**Films with (001) faces: calculated work function and density of states near the Fermi level**

This memo covers 11 films with (001) faces. Their work function and density of states near the Fermi level come from PBEsol calculations run in GPAW and are given in the table that follows.

| crystal | crystal structure | film | work function (eV) | DOS within 0.2 eV of the Fermi level (states/eV per atom) |
|---|---|---|---|---|
| Ni3Pd2(001) | Immm | 19.9 Å | 4.747 | 1.658 |
| AlMoGe(001) | – | 8 Å, Al at the surface | 3.425 | 0.848 |
| ReSi(001) | P2_13 | 9.5 Å | 4.613 | 0.602 |
| Ta2NbGe6(001) | C222 | 20.3 Å | 4.414 | 0.573 |
| MgAl2Cu(001) | Cmcm | 7.1 Å | 4.030 | 0.507 |
| W3Si4Ge2(001) | C2/m | 4.5 Å | 4.817 | 0.501 |
| Zr2Ti3Si10(001) | – | 11 Å, Zr at the surface | 3.368 | 0.468 |
| IrWO4(001) | P2_1/c | 7.8 Å | 4.874 | 0.452 |
| ZrAgGe(001) | I4/mmm | 21.5 Å | 3.602 | 0.411 |
| SbTe2I(001) | Pmma | 5.7 Å | 5.163 | 0.354 |
| Hf3Nb2C5(001) | – | 12 Å, Nb at the surface | 3.790 | 0.168 |

The work function spans a range from 3.368 eV for Zr2Ti3Si10(001) up to 5.163 eV for SbTe2I(001). There is no clear connection here between density of states near the Fermi level and work function.